### Maximum gap near the Fermi level and change in volume per atom for a set of point defects in crystals that contain oxygen

For this exercise we computed the maximum gap near the Fermi level and change in volume per atom of 9 point defects in crystals that contain oxygen with HSE12, using the unnamed code, and collected the results in the following table.

<table>
<tr><th>crystal</th><th>crystal structure</th><th>defect</th><th>max. gap near the Fermi level (eV)</th><th>change in volume (%)</th></tr>
<tr><td>Ca3SnO</td><td>Pm-3m</td><td>Si-doped, cell of 40 atoms</td><td>0.59</td><td>-1.0</td></tr>
<tr><td>GaCuO2</td><td>Pna2_1</td><td>Al-doped, cell of 32 atoms</td><td>1.69</td><td>-0.7</td></tr>
<tr><td>LaCuO2</td><td>R-3m</td><td>12.5% Cd</td><td>2.26</td><td>1.6</td></tr>
<tr><td>Zr3TiO8</td><td>P-43m</td><td>Bi-doped, cell of 48 atoms</td><td>2.19</td><td>1.9</td></tr>
<tr><td>ZnO</td><td>rock salt</td><td>Se-doped, cell of 54 atoms</td><td>2.59</td><td>3.4</td></tr>
<tr><td>Ca2Ta2O7</td><td>Fd-3m</td><td>Se-doped, cell of 44 atoms</td><td>3.43</td><td>3.5</td></tr>
<tr><td>BaGeB2O6</td><td>R-3</td><td>25% Al</td><td>5.74</td><td>4.1</td></tr>
<tr><td>Ga2O3</td><td>C2/m</td><td>Ca-doped, cell of 30 atoms</td><td>2.33</td><td>4.6</td></tr>
<tr><td>Zn2BiSbO6</td><td>R-3</td><td>Se-doped, cell of 30 atoms</td><td>4.13</td><td>8.7</td></tr>
</table>

There is a general tendency in the table for the change in volume per atom to increase as the maximum gap near the Fermi level increases. Contrary to this tendency, Se-doped Ca2Ta2O7 has a larger maximum gap near the Fermi level than Ca-doped Ga2O3 (3.43 eV against 2.33 eV), while its change in volume per atom is smaller (3.5 % against 4.6 %). The maximum gap near the Fermi level ranges from 0.59 eV for Si-doped Ca3SnO up to 5.74 eV for BaGeB2O6 with 25% Al.